# Phosphorus vacancies: defect formation energy, outward shift of the neighbours and maximum shift of a host atom

For 17 phosphorus vacancies, the defect formation energy, outward shift of the neighbours and maximum shift of a host atom were calculated with PET-OMat-S in UPET, and the results are collected below.

| crystal | crystal structure | defect | defect formation energy (eV) | mean outward shift of neighbours (Å) | max. shift of a host atom (Å) |
|---|---|---|---|---|---|
| TaNbAsP | Cm | P vacancy (site 1 of 2), cell of 23 atoms | 4.2 | 0.0 | 0.1 |
| WP2 | Cmc2_1 | P vacancy (5-fold site), cell of 35 atoms | 2.7 | 0.1 | 0.1 |
| Al3GaP4 | P-43m | P vacancy, cell of 31 atoms | 3.7 | -0.1 | 0.2 |
| AlIn5P6 | P3m1 | P vacancy (site 1 of 6), cell of 35 atoms | 2.1 | -0.2 | 0.2 |
| GaIn3AsP3 | R3m | P vacancy (next to 4 In), cell of 31 atoms | 2.1 | -0.1 | 0.3 |
| Ga3AsP2 | I-4m2 | P vacancy, cell of 29 atoms | 3.2 | -0.1 | 0.3 |
| B2PN | Cm | P vacancy (site 2 of 3), cell of 35 atoms | 2.5 | -0.1 | 0.3 |
| Zn3Sn2PbP6 | P-4m2 | P vacancy (site 3 of 3), cell of 23 atoms | 0.6 | 0.0 | 0.4 |
| Ga5InP6 | Cm | P vacancy (site 4 of 4), cell of 35 atoms | 3.2 | 0.0 | 0.5 |
| Ga2BP3 | Cc | P vacancy (site 1 of 3), cell of 35 atoms | 2.7 | 0.4 | 0.5 |
| B4SbP3 | P-43m | P vacancy, cell of 31 atoms | 5.2 | -0.2 | 0.5 |
| AlGa2In3P6 | Pm | P vacancy (site 1 of 6), cell of 23 atoms | 2.3 | -0.1 | 0.5 |
| Al2SbP | P-4m2 | P vacancy, cell of 31 atoms | 3.5 | -0.3 | 0.5 |
| Al3In2P5 | Imm2 | P vacancy (site 1 of 3), cell of 29 atoms | 3.3 | -0.1 | 0.6 |
| Ga2InAsP2 | Imm2 | P vacancy, cell of 29 atoms | 2.7 | -0.1 | 0.7 |
| AlGa3SbAs2P | Cm | P vacancy, cell of 31 atoms | 3.1 | -0.1 | 0.8 |
| TiCu4As2P2 | P4/mmm | P vacancy (8-fold site), cell of 35 atoms | 0.7 | -0.2 | 0.8 |

For these crystals, there is no evident connection between the defect formation energy and the maximum shift of a host atom. Here the defects carry no charge, and the energies refer to exchanging atoms with the pure elements.